For 10 crystals that contain barium, the density, mean nearest-neighbour distance and formation energy were computed with VASP 6.6.1 using PBE. The values are collected in the table below. Strictly speaking, the mean atomic mass is not an outcome of the calculations but a consequence of the composition given by the formula.

```json
[
  {"crystal": "BaTiF6", "structure": "R-3", "mean atomic mass (u)": 37.4, "density (g/cm³)": 2.91, "mean nearest-neighbour distance (Å)": 1.98, "formation energy (eV/atom)": -3.66},
  {"crystal": "Ba2Ti4SnPbO12", "structure": "Amm2", "mean atomic mass (u)": 49.2, "density (g/cm³)": 5.66, "mean nearest-neighbour distance (Å)": 2.01, "formation energy (eV/atom)": -2.73},
  {"crystal": "Ba2AlSbO6", "structure": "P4/mmm", "mean atomic mass (u)": 51.9, "density (g/cm³)": 6.46, "mean nearest-neighbour distance (Å)": 2.16, "formation energy (eV/atom)": -2.37},
  {"crystal": "Ba2InReO6", "structure": "Fm-3m", "mean atomic mass (u)": 67.2, "density (g/cm³)": 7.73, "mean nearest-neighbour distance (Å)": 2.20, "formation energy (eV/atom)": -2.10},
  {"crystal": "Ba2I2O", "structure": "Cmmm", "mean atomic mass (u)": 108.9, "density (g/cm³)": 4.95, "mean nearest-neighbour distance (Å)": 3.08, "formation energy (eV/atom)": -2.07},
  {"crystal": "Cs2BaPbCl6", "structure": "P4/mmm", "mean atomic mass (u)": 82.3, "density (g/cm³)": 3.33, "mean nearest-neighbour distance (Å)": 3.14, "formation energy (eV/atom)": -1.91},
  {"crystal": "Ba2SnPbS4", "structure": "P2_1", "mean atomic mass (u)": 91.1, "density (g/cm³)": 4.85, "mean nearest-neighbour distance (Å)": 2.80, "formation energy (eV/atom)": -1.33},
  {"crystal": "Ba3SrSb2", "structure": "Immm", "mean atomic mass (u)": 123.9, "density (g/cm³)": 4.77, "mean nearest-neighbour distance (Å)": 3.56, "formation energy (eV/atom)": -0.87},
  {"crystal": "BaSrIn4P4", "structure": "P-3m1", "mean atomic mass (u)": 80.8, "density (g/cm³)": 4.81, "mean nearest-neighbour distance (Å)": 2.77, "formation energy (eV/atom)": -0.60},
  {"crystal": "BaMgB8", "structure": "Pmn2_1", "mean atomic mass (u)": 24.8, "density (g/cm³)": 3.81, "mean nearest-neighbour distance (Å)": 1.91, "formation energy (eV/atom)": -0.05}
]
```

A larger mean nearest-neighbour distance generally goes along with a higher mean atomic mass in this table. A comparison of Cs2BaPbCl6 with Ba2I2O runs the other way. With 3.14 Å against 3.08 Å, the mean nearest-neighbour distance of Cs2BaPbCl6 is larger, while its mean atomic mass, 82.3 u against 108.9 u, is lower.

Volumes from PBE tend to be slightly larger than measured ones, which makes the densities slightly too low.